For 16 films with (010) faces, mean nearest-neighbour distance, work function and density of states near the Fermi level were calculated with PBE using GPAW 26.7.0. The results are listed below.

<table>
<tr><th>crystal</th><th>crystal structure</th><th>film</th><th>mean nearest-neighbour distance (Å)</th><th>work function (eV)</th><th>DOS within 0.2 eV of the Fermi level (states/eV per atom)</th></tr>
<tr><td>TaNb5P6(010)</td><td>Imm2</td><td>15.1 Å</td><td>2.4990</td><td>4.588</td><td>0.42</td></tr>
<tr><td>TiRe(010)</td><td>Cmmm</td><td>13.7 Å</td><td>2.6484</td><td>4.775</td><td>1.18</td></tr>
<tr><td>VNi2(010)</td><td>Immm</td><td>8.9 Å</td><td>2.4948</td><td>4.511</td><td>1.33</td></tr>
<tr><td>TiSi(010)</td><td>Pnma</td><td>7.3 Å</td><td>2.4592</td><td>3.942</td><td>0.69</td></tr>
<tr><td>NbMo(010)</td><td>Cmmm</td><td>9.2 Å</td><td>2.7324</td><td>4.455</td><td>0.91</td></tr>
<tr><td>LaNiC2(010)</td><td>–</td><td>9 Å, C at the surface</td><td>1.8340</td><td>3.374</td><td>0.48</td></tr>
<tr><td>FeCoB2(010)</td><td>Amm2</td><td>5.7 Å</td><td>1.9235</td><td>4.717</td><td>0.85</td></tr>
<tr><td>WMo(010)</td><td>Cmmm</td><td>11.3 Å</td><td>2.6889</td><td>4.613</td><td>0.77</td></tr>
<tr><td>TiPtSi2(010)</td><td>–</td><td>9 Å, Si at the surface</td><td>2.4268</td><td>4.769</td><td>0.57</td></tr>
<tr><td>YGe(010)</td><td>Cmcm</td><td>16.1 Å</td><td>2.8498</td><td>2.585</td><td>0.57</td></tr>
<tr><td>MoGe2(010)</td><td>Pnma</td><td>6.9 Å</td><td>2.5749</td><td>4.503</td><td>0.47</td></tr>
<tr><td>ZnHg(010)</td><td>–</td><td>11 Å, Zn at the surface</td><td>2.9344</td><td>4.196</td><td>0.27</td></tr>
<tr><td>Nb2AsP(010)</td><td>Imm2</td><td>5.2 Å</td><td>2.5171</td><td>4.392</td><td>0.94</td></tr>
<tr><td>Ni2SiGe(010)</td><td>Pmn2_1</td><td>16.0 Å</td><td>2.3266</td><td>4.641</td><td>0.45</td></tr>
<tr><td>CuAu(010)</td><td>C2/m</td><td>9.6 Å</td><td>2.6704</td><td>4.680</td><td>0.31</td></tr>
<tr><td>TaNbSe3(010)</td><td>P2_1/m</td><td>6.9 Å</td><td>2.5012</td><td>4.765</td><td>0.48</td></tr>
</table>

Across these crystals, work function and mean nearest-neighbour distance vary without a clear connection. ZnHg(010) has the largest mean nearest-neighbour distance, 2.9344 Å, and LaNiC2(010) the smallest, 1.8340 Å.